### Crystals of space group R-3m that contain molybdenum: density, mean nearest-neighbour distance, formation energy and density of states near the Fermi level

VASP calculations at the r2SCAN level gave the density, mean nearest-neighbour distance, formation energy and density of states near the Fermi level of 11 crystals of space group R-3m that contain molybdenum shown in the table.

<table>
<tr><th>crystal</th><th>density (g/cm³)</th><th>mean nearest-neighbour distance (Å)</th><th>formation energy (eV/atom)</th><th>DOS within 0.2 eV of the Fermi level (states/eV per atom)</th></tr>
<tr><td>LiMoO2</td><td>6.282</td><td>2.070</td><td>-2.0537</td><td>0.2</td></tr>
<tr><td>MoB2</td><td>7.118</td><td>1.935</td><td>-0.4446</td><td>0.3</td></tr>
<tr><td>Zr2Mo2C3N</td><td>7.623</td><td>2.229</td><td>-0.5667</td><td>0.4</td></tr>
<tr><td>Ta2W4Mo</td><td>17.237</td><td>2.734</td><td>-0.1241</td><td>0.4</td></tr>
<tr><td>NiMoGe4</td><td>7.518</td><td>2.470</td><td>0.1125</td><td>0.4</td></tr>
<tr><td>Hf2Mo2CN3</td><td>11.364</td><td>2.207</td><td>-0.8948</td><td>0.4</td></tr>
<tr><td>Mo4Se3</td><td>8.305</td><td>2.515</td><td>0.0990</td><td>0.5</td></tr>
<tr><td>LiMoS2</td><td>4.500</td><td>2.486</td><td>-0.9167</td><td>0.6</td></tr>
<tr><td>LiMoSe2</td><td>6.052</td><td>2.616</td><td>-0.6470</td><td>0.8</td></tr>
<tr><td>TaMoSi2</td><td>8.537</td><td>2.515</td><td>0.1404</td><td>0.8</td></tr>
<tr><td>Al4NiRhMo2</td><td>6.922</td><td>2.555</td><td>-0.3263</td><td>0.9</td></tr>
</table>

Of all crystals in the table, Ta2W4Mo has the largest mean nearest-neighbour distance, at 2.734 Å. MoB2 has the smallest, at 1.935 Å. A higher density of states near the Fermi level usually goes together with a larger mean nearest-neighbour distance in this table. LiMoS2 has a higher density of states near the Fermi level than Ta2W4Mo (0.6 states/eV per atom against 0.4 states/eV per atom), but its mean nearest-neighbour distance is smaller (2.486 Å against 2.734 Å). These results do not indicate whether every listed crystal can be made. Some of the crystals exist only on paper.